Worked example: the formation energy, density and mean nearest-neighbour distance of crystals of space group Pm that contain nitrogen

For 11 crystals of space group Pm that contain nitrogen, the formation energy, density and mean nearest-neighbour distance were computed with MACE-MPA-0. The program used was MACE. The table summarises the results. Only the mean atomic mass is not a calculated quantity here, as it follows from the formula.

| crystal | formation energy (eV/atom) | mean atomic mass (u) | density (g/cm³) | mean nearest-neighbour distance (Å) |
|---|---|---|---|---|
| Hf5GeN8 | −1.3317 | 77 | 8.36 | 2.0062 |
| TiRuWN3 | −0.5170 | 62 | 10.25 | 2.0437 |
| Y2GaAsN4 | −0.7539 | 47 | 4.92 | 2.0181 |
| YScAl2N4 | −1.4524 | 30 | 3.86 | 1.9632 |
| YSc4In3N8 | −1.0628 | 45 | 6.05 | 2.2704 |
| AlGaIn2N4 | −0.4016 | 48 | 5.93 | 1.9875 |
| YScGaN3 | −1.1506 | 41 | 5.48 | 2.1543 |
| ScGa2BN4 | −0.7009 | 31 | 4.81 | 1.7727 |
| Hf2Ti2CN | −0.9666 | 80 | 9.25 | 2.1589 |
| Y3Al3Ga2N8 | −1.1087 | 37 | 4.60 | 1.9752 |
| Nb3WC2N2 | −0.4963 | 64 | 9.73 | 2.1816 |

The density ranges from 3.86 g/cm³ for YScAl2N4 to 10.25 g/cm³ for TiRuWN3. There is a general tendency for the mean atomic mass to be higher where the density is higher. The tendency does not hold for every pair. Compare TiRuWN3 and Hf5GeN8: TiRuWN3 has the higher density (10.25 g/cm³ against 8.36 g/cm³), while its mean atomic mass is lower (62 u against 77 u). Hf5GeN8 is less dense than TiRuWN3 even though its atoms are heavier. The reason is that they take up more room, with a volume per atom of 15.280 Å³ against 10.120 Å³. Density is the mean atomic mass divided by the volume per atom, so the larger volume more than offsets the heavier atoms. The 5 crystals that contain yttrium have a mean density of 4.98 g/cm³, while the others have a mean of 8.05 g/cm³.